Calculated surface energy and maximum atomic spin moment for films with (100) faces

For 12 films with (100) faces, the surface energy and maximum atomic spin moment were computed at the PBE level with Quantum ESPRESSO. The values are given in the table.

```
crystal        crystal structure   film  surface energy (J/m²)  max. spin moment of an atom (μB)
CrGeTe2(100)                Pnnm  6.8 Å                    0.3                              3.55
TiVO4(100)                 I-4m2  7.5 Å                    0.4                              0.79
YFeAsS(100)               P4/nmm  6.7 Å                    0.5                              2.19
LiLaVO4(100)              P4/nmm  5.7 Å                    0.8                              0.63
LaCoSi(100)               P4/nmm  6.1 Å                    1.2                              0.00
CoCu(100)                   C2/m  4.1 Å                    1.6                              1.82
FeCoPd(100)                 I4mm  5.8 Å                    1.6                              2.98
CoNiPd(100)                 I4mm  5.3 Å                    1.9                              2.04
FeNiPt(100)                 Imm2  4.0 Å                    2.1                              3.08
Fe3Co2Ni(100)               Cmmm  5.8 Å                    2.2                              2.97
Fe2Ru(100)                  Fmmm  7.2 Å                    2.5                              2.84
FeCoB2(100)               Pmn2_1  6.0 Å                    3.0                              1.90
```

Among these crystals, the surface energy was highest for FeCoB2(100), with 3.0 J/m², and lowest for CrGeTe2(100), with 0.3 J/m². We found no systematic connection between the surface energy and the maximum atomic spin moment here. The mean surface energy was 2.0 J/m² among the 6 crystals that contain iron and 1.0 J/m² among the others.